Crystals that contain copper and their calculated minimum optical phonon frequency, elastic constant C12, volume per atom and density

This table gives the minimum optical phonon frequency, elastic constant C12, volume per atom and density of 13 crystals that contain copper, as obtained from PET-MAD-S 1.6 calculations carried out in UPET.

| crystal | min. optical phonon at Γ (cm⁻¹) | C12 (GPa) | volume per atom (Å³) | density (g/cm³) |
|---|---|---|---|---|
| InCuAg2Au (R3m) | 43.3 | 80.10 | 17.55 | 11.2 |
| CuAgIrRu (P3m1) | 57.6 | 137.11 | 14.24 | 13.5 |
| NiCu2O3 (P4_2/mmc) | 34.7 | 78.70 | 10.32 | 6.3 |
| CuAgPdGe (F-43m) | 109.4 | 121.40 | 14.67 | 9.9 |
| CdCu4S5 (R3m) | 31.7 | 67.54 | 18.63 | 4.7 |
| CsTiCuN2 (P-4m2) | 58.1 | 77.83 | 17.85 | 5.1 |
| InCuAu (half-Heusler) | 105.6 | 90.06 | 20.16 | 10.3 |
| CuBiCl4 (R-3m) | -87.0 | 28.13 | 23.99 | 4.8 |
| InCuAgPd (F-43m) | 116.0 | 112.83 | 15.98 | 10.2 |
| Li2CuSb (Heusler) | -51.5 | 51.66 | 15.73 | 5.3 |
| LuCuPF (R3m) | 115.6 | 90.96 | 15.14 | 7.9 |
| ScCuTe2 (R-3m) | -57.2 | 58.52 | 24.37 | 6.2 |
| NaCuI2 (P4/mmm) | -87.5 | 20.26 | 27.55 | 5.1 |

- Among the crystals in the table, CuAgIrRu has the highest elastic constant C12 (137.11 GPa) and NaCuI2 has the lowest elastic constant C12 (20.26 GPa).
- Looking down the table, one sees that the elastic constant C12 mostly follows the minimum optical phonon frequency: crystals with a higher minimum optical phonon frequency usually have a higher elastic constant C12.
- The trend does not hold for LuCuPF and CuAgIrRu. Although LuCuPF has the higher minimum optical phonon frequency of the two (115.6 cm⁻¹ against 57.6 cm⁻¹), its elastic constant C12 is lower than that of CuAgIrRu (90.96 GPa against 137.11 GPa).
- The minimum optical phonon frequency hardly distinguishes CuAgIrRu (57.6 cm⁻¹) from CsTiCuN2 (58.1 cm⁻¹), but the elastic constant C12 does: 137.11 GPa against 77.83 GPa.
- The 4 crystals that contain silver have a mean elastic constant C12 of 112.86 GPa, compared with 62.63 GPa for the remaining crystals.

As is common practice, imaginary frequencies are listed here as negative numbers. Wherever such a value appears, the structure should be regarded as unstable in this form.